**Volume per atom and shortest interatomic distance across crystals of three elements**

For 9 crystals of three elements, the volume per atom and shortest interatomic distance were computed at the PBE level with the unnamed plane-wave code. The table gives the results.

```
crystal	structure	volume per atom (Å³)	shortest distance (Å)
CsPbCl3	cubic perovskite	37.74	2.868
PbZrO3	R3c	14.83	2.052
CdGeAs2	chalcopyrite	26.26	2.484
Ti2InB2	P-6m2	13.06	1.779
RbHgI3	cubic perovskite	44.34	3.026
LiNbO3	R-3c	10.86	1.987
SrSnS3	cubic perovskite	25.69	2.523
SrB3C3	Pm-3n	8.30	1.725
Ge2Sb2Te5	P-3m1	31.28	3.000
```

The shortest interatomic distance is largest for RbHgI3 at 3.026 Å and smallest for SrB3C3 at 1.725 Å. As the shortest interatomic distance grows, the volume per atom tends to grow with it, though not in every case. Compare LiNbO3 and Ti2InB2: the shortest interatomic distance is 1.987 Å for LiNbO3 and 1.779 Å for Ti2InB2, while the volume per atom is 10.86 Å³ and 13.06 Å³. Against the tendency, the volume per atom of LiNbO3 is smaller.